## Results for crystals that contain lead: elastic constant C11 and elastic constant C12

Using VASP 6.6.1 with rVV10, we computed the elastic constant C11 and elastic constant C12 of 7 crystals that contain lead. The table gives the values.

| crystal | structure | C11 (GPa) | C12 (GPa) |
|---|---|---|---|
| HfPbO3 | cubic perovskite | 325.80 | 90 |
| PbZrO3 | cubic perovskite | 299.97 | 87 |
| SnPbO3 | cubic perovskite | 270.81 | 90 |
| TiSnPb2O6 | P4mm | 194.09 | 102 |
| PbSb2Te2S2 | R-3m | 81.64 | 23 |
| GePbO2 | P4/nmm | 80.21 | 80 |
| Pb3I5Br | P3m1 | 26.18 | 13 |

As a tendency, a higher elastic constant C12 went with a higher elastic constant C11 in this table. An exception to this was found in TiSnPb2O6 compared with PbZrO3: 102 GPa against 87 GPa for the elastic constant C12, which is higher for TiSnPb2O6, but 194.09 GPa against 299.97 GPa for the elastic constant C11, which is lower for TiSnPb2O6. At the top of the range for elastic constant C12 was TiSnPb2O6 with 102 GPa. At the bottom was Pb3I5Br with 13 GPa.